### Calculated mean nearest-neighbour distance and formation energy of crystals of space group P3m1 that contain selenium

The mean nearest-neighbour distance and formation energy of 10 crystals of space group P3m1 that contain selenium appear in the table that follows. They come from calculations with PBEsol, carried out in GPAW 26.7.0. Unlike the other columns, the mean atomic mass needs no calculation beyond the formula itself.

| crystal | mean atomic mass (u) | mean nearest-neighbour distance (Å) | formation energy (eV/atom) |
|---|---|---|---|
| LaAgSeO | 85.44 | 2.432 | -1.651 |
| Ge2SnSe2S | 75.66 | 2.706 | -0.320 |
| MgZn2SeS2 | 49.69 | 2.354 | -0.955 |
| NaPTeSe | 65.13 | 2.563 | -0.096 |
| Mn2Cd4Se3S3 | 74.38 | 2.490 | -0.478 |
| Zn2TeSe | 84.33 | 2.489 | -0.504 |
| ZnSnSeS | 73.78 | 2.484 | -0.456 |
| NiPb2TeSe2 | 126.44 | 2.742 | -0.279 |
| Cd8SeS7 | 75.17 | 2.525 | -0.628 |
| Ge2Sn4Te3Se3 | 103.32 | 2.905 | -0.293 |

Crystals with a higher formation energy tend, on the whole, to have a larger mean nearest-neighbour distance as well. Compare ZnSnSeS with Cd8SeS7. The formation energy of ZnSnSeS is higher (-0.456 eV/atom against -0.628 eV/atom), while its mean nearest-neighbour distance is smaller (2.484 Å against 2.525 Å). No crystal in the table exceeds the formation energy of NaPTeSe, which is -0.096 eV/atom, and none falls below that of LaAgSeO, which is -1.651 eV/atom.